## Calculated maximum gap near the Fermi level and maximum atomic spin moment for point defects in crystals that contain cadmium

Calculated maximum gap near the Fermi level and maximum atomic spin moment of 6 point defects in crystals that contain cadmium (WC, SIESTA 5.4.2). The crystal structures had been relaxed with PBE before these calculations.

```
crystal    crystal structure                                      defect  max. gap near the Fermi level (eV)  max. spin moment of an atom (μB)
Cd2SeSO8                  Pm  Cd vacancy (site 2 of 2), cell of 23 atoms                                 2.3                               0.4
Mg2ZnCdO4               P3m1                Zn vacancy, cell of 31 atoms                                 1.0                               0.4
CaCdF4                  R-3m                  Au-doped, cell of 24 atoms                                 1.5                               0.6
Ca2CdHgS4               P3m1                                     6.25% P                                 0.4                               0.7
CdSnO3                  C2/m                Sn vacancy, cell of 29 atoms                                 0.3                               0.9
Mn3Cd2O8              P6_3mc  Cd vacancy (6-fold site), cell of 25 atoms                                 0.4                               2.5
```

In most cases a crystal with a larger maximum gap near the Fermi level has a smaller maximum atomic spin moment. Au-doped CaCdF4 is an exception: its maximum gap near the Fermi level is larger than that of the Zn vacancy in Mg2ZnCdO4 (1.5 eV against 1.0 eV), yet its maximum atomic spin moment is larger (0.6 μB against 0.4 μB). Of all entries, the Cd vacancy in Cd2SeSO8 has the largest maximum gap near the Fermi level and the Sn vacancy in CdSnO3 the smallest maximum gap near the Fermi level, at 2.3 eV and 0.3 eV.